Computed density of states near the Fermi level and maximum atomic spin moment for films that contain cobalt

Listed here are 13 films that contain cobalt with their density of states near the Fermi level and maximum atomic spin moment, calculated with r2SCAN in VASP 6.6.1. Before these calculations, the structures were relaxed with PBE.

```
crystal           crystal structure                     film  DOS within 0.2 eV of the Fermi level (states/eV per atom)  max. spin moment of an atom (μB)
CoNiPd(11-20)                  P3m1                    5.3 Å                                                      0.889                             2.127
Al2Co3Ge(100)                     –   8 Å, Ge at the surface                                                      0.570                             1.768
Al2CoPt(110)                 P4/mmm                    4.2 Å                                                      0.508                             1.420
CoRuSi2(100)                   P2_1                   13.8 Å                                                      0.336                             0.988
CoNi3Pd2(010)                  Amm2                    5.6 Å                                                      1.140                             2.197
MnFe2Co(110)                   P4mm                    6.0 Å                                                      0.808                             3.730
FeCo(11-20)                 WC type                    7.5 Å                                                      0.591                             3.160
Co3Ag(100)                   I4/mmm                    5.5 Å                                                      0.766                             2.055
Co3Ni2RhIr2(100)                  –  10 Å, Rh at the surface                                                      0.993                             2.067
Fe3CoNi2(010)                  C2/m                    5.4 Å                                                      0.840                             3.174
ZrTiCoSi2(100)                I-4m2                    5.7 Å                                                      0.470                             1.308
CaCo2As2(101)                I4/mmm                    7.5 Å                                                      0.740                             1.170
CoAg(10-10)                    R-3m                    6.3 Å                                                      0.596                             2.026
```

MnFe2Co(110) has the largest maximum atomic spin moment, at 3.730 μB, and CoRuSi2(100) the smallest, at 0.988 μB. In general, a higher density of states near the Fermi level goes with a larger maximum atomic spin moment, with some exceptions. An exception is CoNi3Pd2(010). Its density of states near the Fermi level is higher than that of MnFe2Co(110) (1.140 states/eV per atom against 0.808 states/eV per atom), but its maximum atomic spin moment is smaller: 2.197 μB against 3.730 μB.